Calculated gap between filled and empty levels and maximum atomic spin moment of gallium vacancies

The table lists the gap between filled and empty levels and maximum atomic spin moment of 12 gallium vacancies. All values were calculated with r2SCAN in VASP 6.6.1. The crystal structures were relaxed beforehand with PBEsol.

```
crystal    crystal structure                                      defect  gap between filled and empty levels (eV)  max. spin moment of an atom (μB)
AlGa4Sb5                 R3m  Ga vacancy (site 3 of 4), cell of 29 atoms                                      0.00                              0.12
GaInP2                  P3m1                Ga vacancy, cell of 35 atoms                                      0.00                              0.12
Ga2CuAgO4              P-6m2                Ga vacancy, cell of 31 atoms                                      0.00                              0.30
Sc2AlGaN4                I-4                Ga vacancy, cell of 31 atoms                                      0.00                              0.18
AlGaO3                   R32                Ga vacancy, cell of 39 atoms                                      0.00                              0.47
AlGaCu2O4              P-3m1                Ga vacancy, cell of 31 atoms                                      0.00                              0.23
AlGa2InO6                 Cm  Ga vacancy (site 2 of 2), cell of 29 atoms                                      0.04                              0.62
GaAlN2                    Cm  Ga vacancy (site 1 of 3), cell of 23 atoms                                      0.12                              0.55
GaN                 wurtzite                Ga vacancy, cell of 35 atoms                                      0.27                              0.52
GaInN2                   R3m                Ga vacancy, cell of 27 atoms                                      0.39                              0.49
Al2Ga3N5                  Cm  Ga vacancy (site 1 of 3), cell of 29 atoms                                      0.68                              0.49
GaAl3N4                P-43m                Ga vacancy, cell of 31 atoms                                      0.85                              0.47
```

In most pairs of crystals, the one with the larger maximum atomic spin moment also has the larger gap between filled and empty levels. The Ga vacancy in AlGa2InO6 and the Ga vacancy in GaAl3N4 break the tendency. With 0.62 μB, the maximum atomic spin moment of the Ga vacancy in AlGa2InO6 is larger than the 0.47 μB of the Ga vacancy in GaAl3N4. Its gap between filled and empty levels, 0.04 eV, is smaller than the 0.85 eV of the Ga vacancy in GaAl3N4. The tendency fails for the Ga vacancy in GaAlN2 and the Ga vacancy in Al2Ga3N5 too. With 0.55 μB against 0.49 μB, the Ga vacancy in GaAlN2 has the larger maximum atomic spin moment. Its gap between filled and empty levels, 0.12 eV, is smaller than the 0.68 eV found for the Ga vacancy in Al2Ga3N5.